# Poisson's ratio, mean nearest-neighbour distance and Debye temperature in crystals of four elements, calculated values

The table lists the Poisson's ratio, mean nearest-neighbour distance and Debye temperature of 16 crystals of four elements, calculated with PBEsol in the unnamed plane-wave code.

| crystal | structure | Poisson's ratio | mean nearest-neighbour distance (Å) | elastic Debye temperature (K) |
|---|---|---|---|---|
| SrTaNO2 | I4/mcm | 0.23 | 2.1353 | 556.7 |
| LuY3Ni4Sb4 | P-43m | 0.24 | 2.6980 | 343.3 |
| Ba2ZrHfO6 | P4/mmm | 0.25 | 2.2540 | 504.9 |
| TaW2CN2 | Amm2 | 0.25 | 2.1782 | 586.5 |
| AlGa3As2P2 | Pm | 0.25 | 2.3801 | 389.0 |
| Ga5SbAs3P | R3m | 0.25 | 2.4389 | 317.8 |
| Mg2BiSb3O12 | Cmm2 | 0.27 | 2.0063 | 534.6 |
| Ti3Ta3SiGe2 | P-62m | 0.29 | 2.5732 | 402.3 |
| Zn3BeSeS3 | R3m | 0.29 | 2.2158 | 376.2 |
| In4SbAsP2 | Cm | 0.30 | 2.5890 | 243.9 |
| Y2ScAlO6 | R3 | 0.31 | 2.0187 | 572.8 |
| Ga2Cu2TeS3 | C2 | 0.31 | 2.3146 | 317.2 |
| Ti4NiPt3Ge4 | P-43m | 0.31 | 2.4813 | 356.4 |
| Zr2TaWN2 | P4mm | 0.33 | 2.2089 | 338.2 |
| BaSrPbF6 | P3m1 | 0.33 | 2.5226 | 276.9 |
| NbWSiC | P3m1 | 0.33 | 2.2992 | 441.2 |

A larger mean nearest-neighbour distance mostly goes with a lower Debye temperature. Ti3Ta3SiGe2 has a larger mean nearest-neighbour distance than Ga2Cu2TeS3 (2.5732 Å against 2.3146 Å). Its Debye temperature, at 402.3 K, is nevertheless higher than the 317.2 K of Ga2Cu2TeS3. A further exception: AlGa3As2P2 has a larger mean nearest-neighbour distance than Zr2TaWN2 (2.3801 Å against 2.2089 Å), while the Debye temperature of AlGa3As2P2 (389.0 K) is higher than that of Zr2TaWN2 (338.2 K).